The table below lists the effective electron mass and band gap of 13 crystals that contain beryllium, as calculated with LDA in GPAW. All calculations start from structures that had previously been relaxed with PBEsol. It should be stated that the mean atomic mass follows from the formula alone and is not a calculated quantity.

```
crystal            electron mass (mₑ)  mean atomic mass (u)  band gap (eV)
BeF2 (P3_121)                    0.61                 15.67          7.976
BeH2 (P3_121)                    0.94                  3.68          6.420
BeCl2 (P3_121)                   0.39                 26.64          6.229
ZnBe3Se2S2 (P3m1)                0.27                 39.31          3.144
ZnBeS2 (P-4m2)                   0.38                 34.63          3.022
Be3Cd3SeS5 (P3m1)                0.21                 50.29          1.473
LiBeP (P4/nmm)                   0.33                 15.64          1.410
MgBeCd2Se4 (Pmm2)                0.13                 71.75          1.263
ZnBeCdTe3 (P3m1)                 0.10                 94.93          1.051
ZnBeCd2Se4 (Pmm2)                0.10                 76.89          0.958
BeCdSeS (P3m1)                   0.14                 58.11          0.865
BeCd2PbSe4 (Pmm2)                0.17                 94.61          0.589
ZnBeHgTe3 (P3m1)                 0.06                109.63          0.409
```

The table shows a tendency for effective electron mass and band gap to increase together, though not without exceptions. This does not hold for BeCd2PbSe4 and ZnBeCdTe3. The effective electron mass is 0.17 mₑ for BeCd2PbSe4 and 0.10 mₑ for ZnBeCdTe3, while the band gap is 0.589 eV and 1.051 eV, so the band gap of BeCd2PbSe4 is smaller. Of the crystals in the table, BeF2 has the largest band gap, at 7.976 eV, and ZnBeHgTe3 the smallest, at 0.409 eV. The band gaps reported here, calculated with LDA, are usually smaller than measured values.